For 7 palladium-doped crystals, the maximum gap near the Fermi level and maximum atomic spin moment were calculated in VASP 6.6.1 with r2SCAN, and the table collects the results.

| crystal | crystal structure | defect | max. gap near the Fermi level (eV) | max. spin moment of an atom (μB) |
|---|---|---|---|---|
| CaF2 | fluorite | Pd-doped, cell of 24 atoms | 3.5 | 1.6 |
| Ti2GaCuO6 | R3 | Pd-doped, cell of 40 atoms | 0.5 | 0.8 |
| LiNbO3 | R3c | Pd-doped, cell of 40 atoms | 1.5 | 0.3 |
| CdS | zinc blende | Pd-doped, cell of 32 atoms | 0.6 | 1.0 |
| ZnO | zinc blende | Pd-doped, cell of 32 atoms | 0.8 | 1.2 |
| BiFeO3 | R3c | Pd-doped, cell of 30 atoms | 0.7 | 4.0 |
| LaAlO3 | R-3c | Pd-doped, cell of 40 atoms | 1.8 | 0.7 |

The maximum atomic spin moment ranged from 0.3 μB for Pd-doped LiNbO3 to 4.0 μB for Pd-doped BiFeO3. No clear relation between maximum gap near the Fermi level and maximum atomic spin moment showed up in this table.